## Crystals that contain aluminium: formation energy and minimum direct gap

Table 1 lists the formation energy and minimum direct gap of 17 crystals that contain aluminium, calculated at the PBE level with CP2K. Mean atomic masses were taken from the formulas and are not results of the calculations.

```
crystal         structure  formation energy (eV/atom)  mean atomic mass (u)  minimum direct gap (eV)
YAl3O6                 Pm                       -3.02                    27                     3.71
Li3AlMo2As2O14        P-1                       -1.85                    28                     2.72
Al2InN3             P-3m1                       -0.60                    35                     2.58
LuScAl2O6           I-42m                       -3.13                    37                     3.01
Al3BiO6                Pm                       -2.30                    39                     0.60
LuYAl2O6             Pmma                       -3.25                    41                     4.51
AlInCu2O4            C2/m                       -1.50                    42                     0.87
LaAlO3             I4/mcm                       -3.24                    43                     3.51
SrAl2PbO6            Imm2                       -2.31                    44                     0.38
La2LuAl3O9           Cmmm                       -3.18                    45                     3.52
Al4As3P               R3m                       -0.54                    45                     1.90
LuAlO3             I4/mcm                       -3.19                    50                     4.02
Al6SbAs4P              R3                       -0.43                    51                     1.44
AlBiO3             I4/mcm                       -1.91                    57                     1.50
NbAlFe2           Heusler                       -0.32                    58                     0.24
AlGaBi2O6             R-3                       -1.61                    61                     2.49
Al3Sb2As             P3m1                       -0.26                    67                     0.35
```

At 4.51 eV, the minimum direct gap of LuYAl2O6 is the largest in the table. That of NbAlFe2, 0.24 eV, is the smallest. Crystals with a larger minimum direct gap tend to have a lower formation energy. Exceptions do occur. Al2InN3 has a larger minimum direct gap than SrAl2PbO6 (2.58 eV against 0.38 eV), yet its formation energy is higher (-0.60 eV/atom against -2.31 eV/atom). A further exception is Al4As3P compared with Al3BiO6: its minimum direct gap is larger (1.90 eV against 0.60 eV), yet its formation energy is higher (-0.54 eV/atom against -2.30 eV/atom). For the 4 entries that contain lutetium, the mean minimum direct gap is 3.76 eV, against 1.71 eV for the others.